For 20 crystals of space group P4/nmm, we calculated the volume per atom and density with SevenNet-0, using SevenNet 0.13.0, and the results are collected in the table below. The mean atomic mass is included for reference and is obtained from the formula alone, not from the calculations.

| crystal | volume per atom (Å³) | mean atomic mass (u) | density (g/cm³) |
|---|---|---|---|
| TiMnCo4Si2 | 11.4 | 49.34 | 7.207 |
| VMnAs | 13.4 | 60.27 | 7.463 |
| TiMnCo4Sn2 | 13.8 | 71.99 | 8.666 |
| YInN2 | 13.9 | 57.94 | 6.901 |
| RhRu | 14.3 | 101.99 | 11.805 |
| ZrCoP2 | 14.5 | 53.03 | 6.086 |
| YClO | 17.4 | 46.79 | 4.473 |
| CuBiSeO | 17.7 | 91.87 | 8.633 |
| CaNiGe | 19.4 | 57.13 | 4.895 |
| CaMnSi | 19.5 | 41.03 | 3.499 |
| YMoSi | 19.6 | 70.98 | 6.027 |
| LaFeSi | 20.1 | 74.28 | 6.147 |
| LaCoSi | 20.1 | 75.31 | 6.225 |
| SmZnSi | 20.3 | 81.28 | 6.662 |
| CaCu2Sn2 | 21.5 | 80.92 | 6.237 |
| LaSnO | 23.5 | 91.21 | 6.446 |
| CaTi2Pb2 | 26.5 | 110.04 | 6.887 |
| LiLaSb2 | 26.7 | 97.34 | 6.060 |
| SnPbSe2 | 29.1 | 120.96 | 6.902 |
| TbTe2 | 29.4 | 138.04 | 7.792 |

The largest volume per atom in the table belongs to TbTe2 (29.4 Å³), and the smallest belongs to TiMnCo4Si2 (11.4 Å³). The mean atomic mass and the volume per atom largely move together, so a higher mean atomic mass mostly comes with a larger volume per atom. The trend does not hold for TiMnCo4Sn2 and CaMnSi. Although the mean atomic mass of TiMnCo4Sn2, 71.99 u, is higher than that of CaMnSi, 41.03 u, its volume per atom is smaller, at 13.8 Å³ against 19.5 Å³.